Listed are 8 crystals of space group Pmmm that contain silicon together with their lattice parameter a and lattice parameter b. The numbers come from calculations with LDA, run in Quantum ESPRESSO 7.5.

| crystal | a (Å) | b (Å) |
|---|---|---|
| ZrWSi2 | 3.45 | 3.9061 |
| ZrVSi2 | 3.55 | 3.8637 |
| HfVSi2 | 3.53 | 3.8387 |
| VWSi2 | 3.16 | 3.8366 |
| ZrHfSi2 | 3.81 | 3.8279 |
| HfTaSi2 | 3.65 | 3.7611 |
| TaVSi2 | 3.34 | 3.7556 |
| TiVSi2 | 3.38 | 3.7376 |

At 3.81 Å, ZrHfSi2 tops the table in lattice parameter a, while VWSi2 sits at the bottom with 3.16 Å. Knowing the lattice parameter a of a crystal here tells you little about its lattice parameter b, because the two do not track each other in any clear way.